## Calculated effective electron mass and effective hole mass of crystals that contain scandium

We ran WC calculations in SIESTA on 9 crystals that contain scandium and collected their effective electron mass and effective hole mass in the table below. The atomic positions and cell shapes used here were obtained earlier with PBE. Unlike the other columns, the mean atomic mass is simply worked out from the formula.

| crystal | structure | electron mass (mₑ) | hole mass (mₑ) | mean atomic mass (u) |
|---|---|---|---|---|
| ScGaCu2O4 | P-31m | 0.58 | 2.41 | 38.2 |
| ScGaCu2O4 | P312 | 0.56 | 2.99 | 38.2 |
| Cs2ScCuI6 | Fm-3m | 0.49 | 0.64 | 113.6 |
| ScAl2GaO6 | R3 | 0.43 | 1.66 | 26.5 |
| Sc4GaInN6 | Pmmn | 0.40 | 0.52 | 37.4 |
| LuScAl2O6 | P-3m1 | 0.40 | 1.12 | 37.0 |
| Sc2GaN3 | Immm | 0.37 | 0.42 | 33.6 |
| LuScGa2O6 | P-3m1 | 0.33 | 1.12 | 45.5 |
| ScGaIn2N4 | P3m1 | 0.14 | 0.63 | 50.0 |

The effective electron mass ranges from 0.14 mₑ for ScGaIn2N4 up to 0.58 mₑ for ScGaCu2O4 (P-31m). If you sort by effective hole mass, you will see the effective electron mass climb along with it for most of the crystals, though not for every one. Take LuScGa2O6 (effective hole mass 1.12 mₑ, effective electron mass 0.33 mₑ) and Sc4GaInN6 (effective hole mass 0.52 mₑ, effective electron mass 0.40 mₑ). The first has the larger effective hole mass, but its effective electron mass is smaller, which goes against the trend.

These results do not show whether all the crystals here can be made. Some of them exist only on paper.